The following table presents calculated values of the band gaps for 8 crystals that contain hafnium. The calculations were performed in VASP with r2SCAN. The crystal structures used in these calculations had previously been relaxed with PBEsol. It should be kept in mind that the mean atomic mass follows from the formula and is therefore not an outcome of the calculations.

```
crystal            mean atomic mass (u)  band gap (eV)
Zr2HfTiO8 (Immm)                   44.7            3.0
Sr2ZrHfO6 (Pmna)                   54.1            4.3
ZrHfTi2Se8 (Pmm2)                  83.1            0.0
HfTiNbN3 (Cmmm)                    60.2            0.0
Hf4CN (I-4m2)                     123.3            0.0
HfSiO4 (P-4m2)                     45.1            3.1
K2HfSb2S6 (P-3)                    63.0            2.1
HfVO4 (Cmmm)                       48.9            0.2
```

- Averaged over the 4 crystals that contain oxygen, the band gap is 2.6 eV. For the others, the mean is 0.5 eV.
- Crystals with a larger band gap tend to have a lower mean atomic mass, although the relation is not strict.
- Compared with Zr2HfTiO8, Sr2ZrHfO6 has the larger band gap (4.3 eV against 3.0 eV) and nevertheless the higher mean atomic mass (54.1 u against 44.7 u), contrary to the tendency.